# Results for crystals of four elements: effective hole mass, effective electron mass and density

For 7 crystals of four elements, the effective hole mass, effective electron mass and density were calculated with PBE+D4, using CP2K 2026.2, and the results are collected in the table.

| crystal | hole mass (mₑ) | electron mass (mₑ) | density (g/cm³) |
|---|---|---|---|
| Ba6Bi2PN (P-3m1) | 0.097 | 0.2 | 5.533 |
| SrZnPF (P4/nmm) | 0.432 | 0.2 | 4.640 |
| Al3GaInP5 (Imm2) | 0.319 | 0.4 | 3.284 |
| Zn8Te4Se3S (I-4m2) | 0.202 | 0.1 | 5.357 |
| ZnCd3Te2Se2 (Pm) | 0.158 | 0.1 | 5.602 |
| Cd10Te8SeS (Pm) | 0.135 | 0.1 | 5.628 |
| AlGa2InP4 (P-4m2) | 0.231 | 0.2 | 3.903 |

Of all crystals in the table, Cd10Te8SeS has the highest density, at 5.628 g/cm³, and Al3GaInP5 the lowest, at 3.284 g/cm³. Crystals with a larger effective electron mass tend to have a lower density. Compare Ba6Bi2PN with Zn8Te4Se3S: although Ba6Bi2PN has the larger effective electron mass, 0.2 mₑ as opposed to 0.1 mₑ, its density (5.533 g/cm³) is higher than that of Zn8Te4Se3S (5.357 g/cm³). Averaged over the 3 crystals that contain selenium, the density is 5.529 g/cm³, and over the remaining ones it is 4.340 g/cm³.